For 12 crystals of space group Fm-3m, the minimum direct gap, mean nearest-neighbour distance and density were calculated with r2SCAN in VASP. The results are given below.

```
crystal,minimum direct gap (eV),mean nearest-neighbour distance (Å),density (g/cm³)
Cs2AuSbCl6,1.65,2.88,4.341
Sr2HfSnO6,4.86,2.21,6.924
Na2PtH6,4.72,1.84,4.310
K3P,1.53,3.42,1.998
Rb2KAsF6,4.99,2.33,3.546
Tl3BiCl6,2.19,2.98,4.773
K3SbCl6,3.68,2.92,2.190
Cs2AgBiCl6,3.17,2.92,4.187
La2ScAlSe6,1.12,2.67,5.462
CsTlF3,2.99,2.46,5.980
Cs2ZrCl6,4.12,2.75,3.284
Ca2ZrSnO6,4.53,2.19,4.764
```

There is an inverse tendency: where the minimum direct gap is larger, the mean nearest-neighbour distance is usually smaller. The tendency does not hold for K3SbCl6 and La2ScAlSe6. Although K3SbCl6 has a larger minimum direct gap (3.68 eV against 1.12 eV), its mean nearest-neighbour distance is larger (2.92 Å against 2.67 Å). The largest and smallest values of minimum direct gap are found for Rb2KAsF6 (4.99 eV) and La2ScAlSe6 (1.12 eV) respectively.